**Computed density of states near the Fermi level, change in volume per atom and distance to the site's neighbours across point defects in crystals that contain antimony**

For 9 point defects in crystals that contain antimony, we calculated the density of states near the Fermi level, change in volume per atom and distance to the site's neighbours with r2SCAN as implemented in VASP.

\begin{tabular}{lrrrrr}
\hline
crystal & crystal structure & defect & DOS within 0.4 eV of the Fermi level (states/eV per atom) & change in volume (\%) & mean distance to neighbours (Å) \\
\hline
GeSb2Te4 & R-3m & Bi-doped, cell of 28 atoms & 0.428 & 2.35 & 3.1227 \\
SrAg4Sb2 & R-3m & 6.25\% Cd & 0.158 & 0.38 & 3.1995 \\
Sc6FeSb2 & P-62m & Sn-doped, cell of 27 atoms & 0.876 & 0.17 & 3.0382 \\
SrHfSb2 & R-3m & Si-doped, cell of 28 atoms & 0.204 & -1.16 & 2.9803 \\
HfNi2Sb & P6\_3/mmc & 25\% Nb & 0.506 & -1.06 & 2.8844 \\
PtSb2 & Pa-3 & 6.25\% Bi & 0.149 & 0.83 & 2.7881 \\
AuSb2 & Pa-3 & 6.25\% Bi & 0.406 & 0.54 & 2.8934 \\
NiCuSb2 & P-3m1 & 25\% Al & 0.393 & 4.15 & 2.7239 \\
Hf6NiSb2 & P-62m & 25\% Bi & 0.565 & 1.02 & 3.0105 \\
\hline
\end{tabular}

In this table, the density of states near the Fermi level and the distance to the site's neighbours show no clear relation. The highest density of states near the Fermi level in the table belongs to Sn-doped Sc6FeSb2, at 0.876 states/eV per atom, and the lowest density of states near the Fermi level to PtSb2 with 6.25% Bi, at 0.149 states/eV per atom.